Table of minimum direct gaps for crystals of four elements

For 9 crystals of four elements, the table gives the minimum direct gaps as calculated in FLEUR at the PBEsol level. The column for mean atomic mass comes from the formula, not from the calculations.

| crystal | mean atomic mass (u) | minimum direct gap (eV) |
|---|---|---|
| Sc2GaBiN4 (C2/m) | 53.08 | 1.81 |
| CsKMgTe2 (P-4m2) | 90.30 | 1.53 |
| LuScInN3 (Imm2) | 62.79 | 1.47 |
| Zn2GaIn3O8 (R-3m) | 48.07 | 1.42 |
| SrBiIO2 (Cmcm) | 91.10 | 3.23 |
| Na3CaLuSe4 (P-43m) | 66.66 | 2.55 |
| MgZnPI (P3m1) | 61.89 | 0.79 |
| Ba2HfPbO6 (I4/m) | 75.63 | 2.28 |
| Al2GaSbP2 (I-4m2) | 51.23 | 1.00 |

The minimum direct gap and the mean atomic mass tend to rise together: a larger minimum direct gap usually comes with a higher mean atomic mass. Sc2GaBiN4 and LuScInN3 go against this tendency. Sc2GaBiN4 has the larger minimum direct gap (1.81 eV against 1.47 eV), yet its mean atomic mass is lower: 53.08 u against 62.79 u. SrBiIO2 has the largest minimum direct gap in the table, 3.23 eV, and MgZnPI has the smallest minimum direct gap, 0.79 eV. The 3 crystals that contain oxygen have a mean minimum direct gap of 2.31 eV, the others a mean of 1.52 eV.